**Surface energy, band gap and electron affinity of films with (010) faces that contain oxygen, calculated**

The table gives surface energy, band gap and electron affinity of 9 films with (010) faces that contain oxygen. These are calculated values, obtained with r2SCAN+rVV10 in the unnamed plane-wave code.

| crystal | crystal structure | film | surface energy (J/m²) | band gap (eV) | electron affinity (eV) |
|---|---|---|---|---|---|
| PbO2(010) | Pbcn | 14.8 Å | 1.3 | 0.416 | 7.23 |
| Sn3PbO8(010) | Cmmm | 10.4 Å | 1.4 | 0.632 | 6.84 |
| Nb2O5(010) | Pmmn | 19.3 Å | 1.0 | 1.605 | 4.48 |
| ZrTi3O8(010) | Cmmm | 10.0 Å | 1.2 | 1.895 | 5.47 |
| TaVO5(010) | P2_1/m | 3.7 Å | 0.7 | 2.242 | 4.95 |
| NbAlO4(010) | Pbcn | 16.9 Å | 1.5 | 3.120 | 4.00 |
| TaInO4(010) | P2/c | 11.6 Å | 1.2 | 3.719 | 3.62 |
| TaGaO4(010) | P2/c | 16.7 Å | 1.7 | 3.840 | 4.10 |
| LaTaO4(010) | P2/c | 17.0 Å | 0.9 | 4.378 | 2.67 |

The band gap of LaTaO4(010) is the largest in the set (4.378 eV). The band gap of PbO2(010) is the smallest (0.416 eV). Sorting by band gap roughly reverses the order by electron affinity. A larger band gap mostly means a smaller electron affinity. ZrTi3O8(010) and Nb2O5(010) do not fit. With 1.895 eV against 1.605 eV, ZrTi3O8(010) has the larger band gap. Its electron affinity, 5.47 eV, is nonetheless larger than that of Nb2O5(010), 4.48 eV. The 4 crystals that contain tantalum have a mean band gap of 3.545 eV. The others average 1.534 eV.